# Calculated gap between filled and empty levels and maximum shift of a host atom of point defects in crystals that contain sulfur

The following table contains gap between filled and empty levels and maximum shift of a host atom for 13 point defects in crystals that contain sulfur. The values were calculated with VASP 6.6.1 at the PBE level.

```
crystal      crystal structure                                                                defect  gap between filled and empty levels (eV)  max. shift of a host atom (Å)
PdS                     P4_2/m                            Pd vacancy (site 1 of 3), cell of 31 atoms                                     0.000                           0.11
Mg2ZnS3                   Immm                                     Zn interstitial, cell of 31 atoms                                     0.000                           1.10
Lu2CdS4                 spinel                                          Cd vacancy, cell of 27 atoms                                     0.000                           0.06
NaAg2SbS4                I-42m                                   Na-on-Sb antisite, cell of 32 atoms                                     0.000                           0.45
Cd4Hg2Se3S3               P3m1            Se-on-S antisite (next to 1 Cd and 3 Hg), cell of 36 atoms                                     0.032                           0.10
MgZnSeS                   P3m1                                     Mg interstitial, cell of 37 atoms                                     0.034                           2.56
ZnCdSeS                     Cm                                     Zn interstitial, cell of 37 atoms                                     0.137                           0.12
Cd3TeSeS                  P3m1                                    Te-on-S antisite, cell of 24 atoms                                     0.137                           0.30
Zn3Cd3Se2S4               P3m1            S-on-Se antisite (next to 1 Cd and 3 Zn), cell of 36 atoms                                     0.649                           0.10
ZnS                     P6_3mc                                     Zn interstitial, cell of 37 atoms                                     0.741                           0.14
Zn3CdS4                  P-43m                                   Zn-on-Cd antisite, cell of 32 atoms                                     1.688                           0.15
Zn2SeS                    P3m1  Se vacancy, −3% biaxial strain in the (0001) plane, cell of 35 atoms                                     1.738                           0.60
MgZn2CdS4                 P3m1                                   Zn-on-Cd antisite, cell of 32 atoms                                     1.850                           0.17
```

The values in the table give no indication of a clear link between the gap between filled and empty levels and the maximum shift of a host atom. Among the crystals listed, the Mg interstitial in MgZnSeS has the largest maximum shift of a host atom, at 2.56 Å, and the Cd vacancy in Lu2CdS4 the smallest, at 0.06 Å. The mean maximum shift of a host atom amounts to 1.28 Å among the 3 crystals that contain magnesium and to 0.21 Å among the rest.